### Band gaps computed for a set of crystals of space group Fm-3m

The values of band gaps shown here for 9 crystals of space group Fm-3m were obtained from calculations with MS2, run in GPAW. Structural relaxation was carried out in advance with r2SCAN, and the values were calculated for those structures. The mean atomic mass in the table comes from the formula of each crystal rather than from the calculations.

```
crystal    mean atomic mass (u)  band gap (eV)
MgV2O6                     24.7            0.2
CaV2O6                     26.4            0.2
SrV2O6                     31.7            0.2
V2CdO6                     34.5            0.3
Li3Sb                      35.6            0.9
BiF3                       66.5            4.3
BaSrHf2O6                  67.8            3.9
Tl2SnF6                    71.3            4.5
YAg3Br6                    89.2            0.5
```

As a rule, though not without exceptions, the band gap is larger for crystals whose mean atomic mass is higher. The comparison of YAg3Br6 with BiF3 runs against the tendency: the mean atomic mass of YAg3Br6 is higher (89.2 u against 66.5 u), whereas its band gap is smaller (0.5 eV against 4.3 eV).